## Calculated density, volume per atom and band gap for crystals that contain oxygen

Each of the 9 crystals that contain oxygen in this table has its density, volume per atom and band gap given, calculated with r2SCAN in the unnamed code.

```
crystal     structure  density (g/cm³)  volume per atom (Å³)  band gap (eV)
ZrHfO4           R-3m            8.485                  10.9           3.98
LaTiAlPbO6      F-43m            7.460                  11.5           2.91
BaTi2PbO6      P4/mmm            7.144                  12.5           2.24
La2TaN3O         Immm            8.254                  14.9           0.67
Ba2PdO3          Immm            6.784                  17.5           0.29
Sr2CaRuO6        I4/m            5.056                  13.5           0.00
Fe3O4           Fd-3m            5.096                  10.8           0.00
Sc3InO          Pm-3m            5.062                  17.4           0.00
Sr2CuO3          Immm            5.487                  14.5           0.00
```

Crystals with a higher density mostly have a larger band gap too. LaTiAlPbO6 and La2TaN3O are one counterexample. The density of La2TaN3O (8.254 g/cm³) is higher than that of LaTiAlPbO6 (7.460 g/cm³), but the band gap of La2TaN3O (0.67 eV) is smaller than that of LaTiAlPbO6 (2.91 eV).